## Computed shear modulus and elastic constant C13 across crystals that contain lead

For this screening we calculated the shear modulus and elastic constant C13 of 12 crystals that contain lead using PET-MAD-S 1.6 as implemented in UPET, and the results are collected in the table.

| crystal | structure | shear modulus (GPa) | C13 (GPa) |
|---|---|---|---|
| ZnPbS2 | R3m | 19 | 19.1 |
| Si5Pb3 | P3m1 | 14 | 20.6 |
| Ge5PbC6 | P3m1 | 123 | 55.9 |
| Ag4PbP10 | R3m | 25 | 39.4 |
| Pb5SeS4 | R-3m | 26 | 44.0 |
| SnPb5TeSe5 | P3m1 | 22 | 37.4 |
| Si3Sn4Pb9 | P3m1 | 15 | 26.1 |
| Mg2PbSe3 | P-3m1 | 35 | 37.0 |
| GeSnPb2C2 | P3m1 | 15 | 45.0 |
| LaIr3Pb2 | P6/mmm | 64 | 106.3 |
| Pb2BrN | R-3m | 21 | 39.3 |
| SiPbC2 | P6_3mc | 89 | 55.0 |

At the top of the range, the elastic constant C13 of LaIr3Pb2 is highest, at 106.3 GPa. At the bottom sits ZnPbS2, with 19.1 GPa. The shear modulus and the elastic constant C13 follow each other fairly well. A higher shear modulus usually means a higher elastic constant C13. Not every crystal fits, though. Mg2PbSe3 has a shear modulus of 35 GPa against 15 GPa for GeSnPb2C2, but its elastic constant C13, at 37.0 GPa, is lower than the 45.0 GPa of GeSnPb2C2.